**Computed lattice parameter a and band gap for crystals of space group P-43m**

The following table contains the lattice parameter a and band gap of 12 crystals of space group P-43m. These values were obtained by calculation with OFR2, run in VASP 6.6.1. Unlike the other columns, the mean atomic mass was taken from the formula rather than calculated.

| crystal | mean atomic mass (u) | a (Å) | band gap (eV) |
|---|---|---|---|
| Cu3AsS4 | 49 | 5.25 | 0.0 |
| Si4GeC3 | 28 | 4.67 | 0.0 |
| InAu4Pd7 | 137 | 6.11 | 0.0 |
| In7Au4Pd | 142 | 6.46 | 0.0 |
| Si4Ge3C | 43 | 5.23 | 0.0 |
| Cd4TeSe3 | 102 | 6.19 | 0.7 |
| Cd4Te3Se | 114 | 6.39 | 0.8 |
| Nb4Co4Si3Ge | 64 | 5.60 | 1.0 |
| Hf4PdPt3Ge4 | 141 | 6.09 | 1.0 |
| Ti4PdPt3Ge4 | 98 | 5.92 | 1.0 |
| Zr4PdPt3Ge4 | 112 | 6.13 | 1.0 |
| Nb4Co4SiGe3 | 71 | 5.63 | 1.1 |

No crystal in the table exceeded In7Au4Pd in lattice parameter a (6.46 Å), and none fell below Si4GeC3 (4.67 Å). The lattice parameter a and the mean atomic mass generally rose together: a larger lattice parameter a mostly went with a higher mean atomic mass.

One exception was Cd4TeSe3, whose lattice parameter a of 6.19 Å was larger than the 6.09 Å of Hf4PdPt3Ge4, while its mean atomic mass, 102 u, was lower than that of Hf4PdPt3Ge4, 141 u. The series Ti4PdPt3Ge4 5.92 Å, Zr4PdPt3Ge4 6.13 Å, Hf4PdPt3Ge4 6.09 Å differed only in one element, taken from successive rows of the same group, yet the lattice parameter a went up at some steps and down at others. Splitting the table gave a mean lattice parameter a of 5.28 Å for the 4 crystals that contain silicon and of 6.07 Å for the others.

Calculations of this type could not tell whether each of the crystals was possible to make, and a number of them existed only on paper.